The table lists defect formation energy and maximum shift of a host atom for 7 silver interstitials in crystals that contain silver. All values were calculated with PET-OMat-S in UPET 0.3.1.

| crystal | crystal structure | defect | defect formation energy (eV) | max. shift of a host atom (Å) |
|---|---|---|---|---|
| GaInAg9Bi | P3m1 | Ag interstitial, cell of 37 atoms | 0.69 | 2.52 |
| Ag | hcp | Ag interstitial, −0.75% biaxial strain in the (0001) plane, cell of 37 atoms | 3.24 | 0.94 |
| LiAg3 | P6_3/mmc | Ag interstitial, +3% biaxial strain in the (0001) plane, cell of 25 atoms | 1.52 | 2.51 |
| InAg3 | Cmmm | Ag interstitial, +0.5% biaxial strain in the (110) plane, cell of 33 atoms | 1.89 | 1.25 |
| AgP2 | P2_1/c | Ag interstitial, cell of 25 atoms | 1.86 | 0.79 |
| Cu7AgO4 | P2/m | Ag interstitial, cell of 25 atoms | 1.67 | 1.06 |
| Ag3Sb | Pmmn | Ag interstitial, cell of 33 atoms | 1.84 | 1.20 |

Where the maximum shift of a host atom is larger, the defect formation energy is usually lower. The Ag interstitial in InAg3 and the Ag interstitial in Cu7AgO4 go against the tendency. The maximum shift of a host atom is larger for the Ag interstitial in InAg3, at 1.25 Å against 1.06 Å. Its defect formation energy is still higher, at 1.89 eV against 1.67 eV. The highest defect formation energy belongs to the Ag interstitial in Ag. The lowest belongs to the Ag interstitial in GaInAg9Bi. The defects are neutral. Their energies are for atoms exchanged with the pure elements.